Calculated density and mean nearest-neighbour distance of crystals of three elements

For 16 crystals of three elements I computed the density and mean nearest-neighbour distance with PET-OMAD-S+D3(BJ). The calculations were carried out in UPET, and the table summarizes the results. The mean atomic mass is given for reference and comes from the chemical formula, not from any calculation.

| crystal | structure | density (g/cm³) | mean atomic mass (u) | mean nearest-neighbour distance (Å) |
|---|---|---|---|---|
| NaNO3 | R-3c | 2.342 | 17.00 | 1.4783 |
| Li5Cl2F3 | R-3m | 2.498 | 16.26 | 2.1656 |
| Al3GaP4 | P-43m | 2.869 | 34.32 | 2.3437 |
| Al2AsP | R3m | 3.150 | 39.96 | 2.3713 |
| K2IBr | C2/m | 3.267 | 71.25 | 3.2641 |
| Mg3ZnO4 | Pm-3m | 4.542 | 25.29 | 2.0988 |
| Ge2SiN4 | Pm | 4.704 | 32.77 | 1.7776 |
| CsPbBr3 | cubic perovskite | 4.952 | 115.96 | 3.1366 |
| Ge2SiN4 | I-42d | 5.156 | 32.77 | 1.7664 |
| TiZnO3 | R-3 | 5.334 | 32.25 | 1.8899 |
| MgZnO2 | R-3m | 5.416 | 30.42 | 2.0963 |
| Ga3AlN4 | Pm | 5.533 | 36.52 | 1.9083 |
| Cd3TeSe2 | Cmc2_1 | 5.937 | 103.80 | 2.6361 |
| MoSeS | P-3m1 | 6.572 | 68.99 | 2.4212 |
| BiClO | Pnma | 7.886 | 86.81 | 2.4245 |
| W2TeS3 | Pmn2_1 | 8.960 | 98.58 | 2.4400 |

The mean nearest-neighbour distance ranges from 1.4783 Å for NaNO3 to 3.2641 Å for K2IBr. The mean atomic mass and the mean nearest-neighbour distance broadly go together in this table. A higher mean atomic mass usually comes with a larger mean nearest-neighbour distance. This does not hold for Ge2SiN4 (I-42d) and Li5Cl2F3. Although Ge2SiN4 (I-42d) has the higher mean atomic mass (32.77 u against 16.26 u), its mean nearest-neighbour distance (1.7664 Å) is smaller than that of Li5Cl2F3 (2.1656 Å).